Below are the gap between filled and empty levels and maximum atomic spin moment for 8 point defects in crystals that contain oxygen, calculated with WC as implemented in SIESTA 5.4.2. These calculations start from structures that had already been relaxed with PBEsol.

```
crystal     crystal structure                                      defect  gap between filled and empty levels (eV)  max. spin moment of an atom (μB)
Bi2SO2                 I4/mmm                   N-doped, cell of 25 atoms                                     0.000                             0.212
GaIn3Cu4O8              P-3m1  In vacancy (site 2 of 2), cell of 47 atoms                                     0.000                             0.272
ZnCdGe2O6                  R3  Ge vacancy (site 2 of 2), cell of 39 atoms                                     0.000                             0.490
CaZrTa2O8                  C2                   W-doped, cell of 24 atoms                                     0.000                             0.673
CdSeO3                   Pnma                                     4.17% N                                     0.636                             0.684
TaBO4                I4_1/amd                  Mo-doped, cell of 36 atoms                                     0.712                             0.722
SnSiO4                P-42_1m                  Nb-doped, cell of 24 atoms                                     0.111                             0.758
LiTaO3                   Cmcm                  Mo-doped, cell of 30 atoms                                     1.037                             0.762
```

Nb-doped SnSiO4 and Mo-doped LiTaO3 are close in maximum atomic spin moment (0.758 μB compared with 0.762 μB) while their gap between filled and empty levels values, 0.111 eV and 1.037 eV, are well apart. There is a general tendency for the gap between filled and empty levels to be larger where the maximum atomic spin moment is larger, with some exceptions. The trend breaks for Nb-doped SnSiO4 relative to CdSeO3 with 4.17% N, where a larger maximum atomic spin moment (0.758 μB rather than 0.684 μB) comes with a gap between filled and empty levels that is smaller, namely 0.111 eV rather than 0.636 eV. For the 3 crystals that contain tantalum, the mean gap between filled and empty levels is 0.583 eV. The rest of the table averages 0.149 eV.